This table holds calculated values of minimum direct gaps for 13 crystals of space group P3m1. The calculations used BLYP and were run in SIESTA. Before these calculations, all structures were relaxed with a different method, PBEsol. Mean atomic masses are taken from the formulas and do not depend on the calculations.

| crystal | mean atomic mass (u) | minimum direct gap (eV) |
|---|---|---|
| Cd3SeS2 | 80.05 | 0.86 |
| LuYO3 | 62.37 | 4.65 |
| MgCdSeS | 61.94 | 1.92 |
| GaIn2N3 | 56.90 | 0.20 |
| Zn3SeS2 | 56.54 | 1.78 |
| Zn3CdO4 | 46.57 | 0.35 |
| GaAs2N3 | 43.60 | 0.31 |
| AlGaInN3 | 42.26 | 0.73 |
| HfSi3C4 | 38.85 | 1.00 |
| Mg3SeS2 | 36.00 | 3.06 |
| MgZn3O4 | 35.56 | 1.50 |
| Al2GaN3 | 27.62 | 3.40 |
| TiSi3C4 | 22.52 | 1.14 |

No crystal in the table exceeds the minimum direct gap of LuYO3, and none falls below that of GaIn2N3. In these data, the mean atomic mass does not follow the minimum direct gap in any clear way.